The table lists maximum gap near the Fermi level and maximum atomic spin moment for 6 point defects in crystals that contain nitrogen. All values were calculated with LDA in SIESTA. Geometries were not relaxed here. They were taken from a relaxation with PBE.

```
crystal   crystal structure                            defect  max. gap near the Fermi level (eV)  max. spin moment of an atom (μB)
Si3Ge3N8                 Cc         V-doped, cell of 28 atoms                               1.578                             0.902
Ga3InN4              P6_3mc      In vacancy, cell of 31 atoms                               0.322                             0.706
Ge3N4                  P31c         C-doped, cell of 28 atoms                               0.670                             0.569
BN              zinc blende  N interstitial, cell of 33 atoms                               1.911                             0.309
Al2InN3              Cmc2_1        Cd-doped, cell of 36 atoms                               2.082                             0.274
Si3N4                 I-43d        In-doped, cell of 28 atoms                               3.526                             0.107
```

For maximum gap near the Fermi level, the top value is 3.526 eV, for In-doped Si3N4. The bottom value is 0.322 eV, for the In vacancy in Ga3InN4. There is a tendency here. Crystals with a larger maximum atomic spin moment usually have a smaller maximum gap near the Fermi level. V-doped Si3Ge3N8 goes against this: its maximum atomic spin moment is larger than that of the In vacancy in Ga3InN4 (0.902 μB against 0.706 μB), yet its maximum gap near the Fermi level is larger (1.578 eV against 0.322 eV).